Calculated values of maximum atomic spin moments for 7 crystals that contain germanium are collected in the table. The calculations used r2SCAN+rVV10 in VASP. All structures come from an earlier relaxation with rev-vdW-DF2, a different method. The column of mean atomic mass follows from the formula alone.

\begin{tabular}{lrrr}
\hline
crystal & structure & mean atomic mass (u) & max. spin moment of an atom (μB) \\
\hline
VGe2SbS5 & P3m1 & 53.14 & 2.090 \\
CuGe2SnO5 & P3m1 & 45.28 & 0.152 \\
Ni3GeO4 & Cm & 39.09 & 1.636 \\
VGe2SbTe5 & P3m1 & 106.22 & 2.316 \\
NiGeP2Se6 & C2 & 66.71 & 1.316 \\
VGe2Bi & R3m & 101.30 & 1.757 \\
VGe2SbSe5 & P3m1 & 79.20 & 2.164 \\
\hline
\end{tabular}

With 2.316 μB, VGe2SbTe5 has the largest maximum atomic spin moment in the table, while CuGe2SnO5 has the smallest, 0.152 μB. The maximum atomic spin moment and the mean atomic mass tend to rise together: a crystal whose maximum atomic spin moment is larger usually has a higher mean atomic mass. Against the trend, the mean atomic mass of VGe2SbS5 (53.14 u) is lower than that of NiGeP2Se6 (66.71 u), even though the maximum atomic spin moment of VGe2SbS5 is larger, 2.090 μB against 1.316 μB. A mean maximum atomic spin moment of 2.082 μB belongs to the 4 crystals that contain vanadium. For the remaining crystals it is 1.035 μB.

Whether every crystal here can actually be made is not shown by these calculations. Some are known only on paper.